The table lists the gap between filled and empty levels and maximum atomic spin moment of 6 point defects in crystals that contain aluminium, calculated with optB88-vdW in VASP. We use crystal structures that PBE relaxed beforehand.

\begin{tabular}{lrrrr}
\hline
crystal & crystal structure & defect & gap between filled and empty levels (eV) & max. spin moment of an atom (μB) \\
\hline
AlTlAsP & R3m & Ti-doped, cell of 32 atoms & 0.000 & 0.573 \\
Al7InAs2P6 & C2 & middle pair of Ge dopants, cell of 32 atoms & 0.000 & 0.000 \\
Al4C3 & R-3m & C vacancy (6-fold site), cell of 48 atoms & 0.280 & 0.046 \\
AlGaIn2O6 & P-6m2 & In vacancy, cell of 39 atoms & 0.000 & 0.308 \\
YAlO3 & R32 & Y vacancy, cell of 39 atoms & 0.045 & 0.355 \\
LaYAl2O6 & R32 & Sn-doped, cell of 40 atoms & 0.216 & 0.320 \\
\hline
\end{tabular}

The smallest maximum atomic spin moment belongs to Al7InAs2P6 (middle pair of Ge dopants) (0.000 μB), the largest maximum atomic spin moment to Ti-doped AlTlAsP (0.573 μB). We find no clear pattern between the maximum atomic spin moment and the gap between filled and empty levels in these crystals.